The following table contains calculated values of the minimum direct gaps for 12 crystals that contain cadmium. The calculations were performed in VASP 6.6.1 with PBE. The mean atomic mass is included for reference. It is determined by the formula, not by the calculations.

| crystal | structure | mean atomic mass (u) | minimum direct gap (eV) |
|---|---|---|---|
| Cd6HgTe7 | R3m | 126.30 | 0.203 |
| BaCdSbF | P4/nmm | 97.62 | 0.307 |
| ZnCd3Te3Se | R3m | 108.05 | 0.356 |
| ZnCd2Te3 | P6_3mc | 112.17 | 0.589 |
| MgCd6Te6Se | Cm | 110.24 | 0.706 |
| Zn5CdSe6 | P3m1 | 76.09 | 0.812 |
| Be2Cd2Te3Se | R3m | 88.08 | 0.844 |
| CaCdO2 | P4/mmm | 46.12 | 1.016 |
| ZnCd3S4 | P-43m | 66.36 | 1.201 |
| Ca2Cd2SbAsI2 | Fmm2 | 94.43 | 1.428 |
| Mg2Zn3Cd2S7 | R3m | 49.57 | 1.506 |
| CaCdI2F2 | R-3m | 74.05 | 2.767 |

In general, crystals with a larger minimum direct gap have a lower mean atomic mass, although the relation is not strict. This does not hold for CaCdI2F2 and CaCdO2. The minimum direct gap is 2.767 eV for CaCdI2F2 and 1.016 eV for CaCdO2, whereas the mean atomic mass is 74.05 u for CaCdI2F2 and 46.12 u for CaCdO2, so that the mean atomic mass of CaCdI2F2 is higher. Of the crystals in the table, CaCdI2F2 has the largest minimum direct gap, at 2.767 eV, and Cd6HgTe7 has the smallest, at 0.203 eV. These results do not indicate whether each crystal can actually be made, and some of the crystals exist only on paper.